**Calculated density of states near the Fermi level and change in volume per atom of point defects in crystals that contain nickel**

The table lists density of states near the Fermi level and change in volume per atom for 21 point defects in crystals that contain nickel. All values were calculated with r2SCAN+rVV10 in the unnamed code.

<table>
<tr><th>crystal</th><th>crystal structure</th><th>defect</th><th>DOS within 0.4 eV of the Fermi level (states/eV per atom)</th><th>change in volume (%)</th></tr>
<tr><td>Al3Ni</td><td>Cmmm</td><td>12.5% Pd</td><td>0.398</td><td>1.0</td></tr>
<tr><td>FeNi3</td><td>Cu3Au type</td><td>Zn-doped, cell of 32 atoms</td><td>0.558</td><td>0.1</td></tr>
<tr><td>CaAl2Ni3</td><td>P6/mmm</td><td>Sr-doped, cell of 36 atoms</td><td>0.418</td><td>1.0</td></tr>
<tr><td>InNi</td><td>CsCl type</td><td>25% Co</td><td>0.367</td><td>0.7</td></tr>
<tr><td>ZrNi2Si2</td><td>I4/mmm</td><td>Fe-doped, cell of 25 atoms</td><td>0.562</td><td>-0.1</td></tr>
<tr><td>Al8NiCuMo2</td><td>P4/mmm</td><td>Cd-doped, cell of 24 atoms</td><td>0.211</td><td>1.4</td></tr>
<tr><td>CaNiGe</td><td>P4/nmm</td><td>In-doped, cell of 24 atoms</td><td>0.649</td><td>2.6</td></tr>
<tr><td>ThNi2P2</td><td>P4/nmm</td><td>25% Ba</td><td>0.377</td><td>2.5</td></tr>
<tr><td>ThNi2</td><td>cubic Laves</td><td>Pt-doped, cell of 24 atoms</td><td>0.949</td><td>1.6</td></tr>
<tr><td>CoNiGe2</td><td>Pmc2_1</td><td>25% Li</td><td>0.347</td><td>1.5</td></tr>
<tr><td>Co5NiS8</td><td>F-43m</td><td>Cu-doped, cell of 56 atoms</td><td>0.564</td><td>0.5</td></tr>
<tr><td>ThNi2B2C</td><td>I4/mmm</td><td>Cu-doped, cell of 30 atoms</td><td>0.481</td><td>0.6</td></tr>
<tr><td>NiB</td><td>Cmcm</td><td>8.33% Cu</td><td>0.300</td><td>0.9</td></tr>
<tr><td>CoNi3Si2Ge2</td><td>Pm</td><td>25% Ga</td><td>0.292</td><td>-0.2</td></tr>
<tr><td>AlNi</td><td>CsCl type</td><td>Sc-doped, cell of 32 atoms</td><td>0.476</td><td>3.9</td></tr>
<tr><td>HfNi2Si2</td><td>I4/mmm</td><td>Bi-doped, cell of 25 atoms</td><td>0.461</td><td>4.7</td></tr>
<tr><td>NiSi2</td><td>fluorite</td><td>Bi-doped, cell of 48 atoms</td><td>0.320</td><td>5.7</td></tr>
<tr><td>Ni3PtSi4</td><td>Pm</td><td>Co-doped, cell of 32 atoms</td><td>0.265</td><td>-0.3</td></tr>
<tr><td>Ni2Si3</td><td>P6_3/mmc</td><td>Al-doped, cell of 30 atoms</td><td>0.258</td><td>2.4</td></tr>
<tr><td>Ni2Ge</td><td>P6_3/mmc</td><td>Pt-doped, cell of 36 atoms</td><td>0.541</td><td>1.4</td></tr>
<tr><td>Al3NiCuPt</td><td>R3m</td><td>Ge-doped, cell of 24 atoms</td><td>0.411</td><td>1.2</td></tr>
</table>

Pt-doped ThNi2 has the highest density of states near the Fermi level in the table, at 0.949 states/eV per atom. Cd-doped Al8NiCuMo2 has the lowest, at 0.211 states/eV per atom. No clear relation between the density of states near the Fermi level and the change in volume per atom is seen in this table. A close match in density of states near the Fermi level is found for Cu-doped ThNi2B2C and Sc-doped AlNi, at 0.481 states/eV per atom and 0.476 states/eV per atom. In change in volume per atom they are clearly apart, at 0.6 % and 3.9 %.